**Calculated bulk modulus, shear modulus and formation energy of crystals that contain rubidium**

We calculated the bulk modulus, shear modulus and formation energy of 18 crystals that contain rubidium with PET-MAD-S 1.6. The calculations used UPET. The table gives the results.

| crystal | structure | bulk modulus (GPa) | shear modulus (GPa) | formation energy (eV/atom) |
|---|---|---|---|---|
| CsRbH2 | R-3m | 11 | 10 | −0.235 |
| CsRbPdCl6 | F-43m | 12 | 7 | −1.447 |
| Rb4PdPtCl8 | I4/mmm | 13 | 6 | −1.626 |
| Rb2CdI3Cl | Immm | 16 | 6 | −1.544 |
| RbPbI3 | Cmcm | 16 | 7 | −1.324 |
| Rb2CdI2Cl2 | I4/mmm | 17 | 8 | −1.705 |
| Rb2KScH6 | Fm-3m | 21 | 17 | −0.364 |
| CsRbInAgI6 | F-43m | 23 | 11 | −1.167 |
| Cs3RbF4 | Pm-3m | 25 | 12 | −2.871 |
| Cs3RbF4 | Cmmm | 25 | 13 | −2.877 |
| CsRbSnF6 | P3m1 | 28 | 14 | −3.019 |
| CsRbInAgCl6 | F-43m | 30 | 13 | −1.669 |
| RbHgCl3 | cubic perovskite | 32 | 12 | −1.382 |
| Rb2YTe2F | Cmmm | 36 | 13 | −1.850 |
| Rb2CaHfSe4 | C2/m | 40 | 27 | −1.748 |
| RbMg2TlF6 | P4/mmm | 72 | 46 | −3.333 |
| RbMgF3 | cubic perovskite | 72 | 50 | −3.566 |
| RbC8 | P6/mmm | 85 | 48 | −0.141 |

The 6 crystals that contain chlorine have a mean shear modulus of 9 GPa. The others have a mean of 22 GPa. Crystals with a higher shear modulus tend to have a higher bulk modulus. Rb2KScH6 and RbHgCl3 go against this trend. The shear modulus of Rb2KScH6 is higher (17 GPa against 12 GPa). Yet its bulk modulus is lower: 21 GPa against 32 GPa. These calculations do not show whether all of these crystals can be made. Some exist only on paper.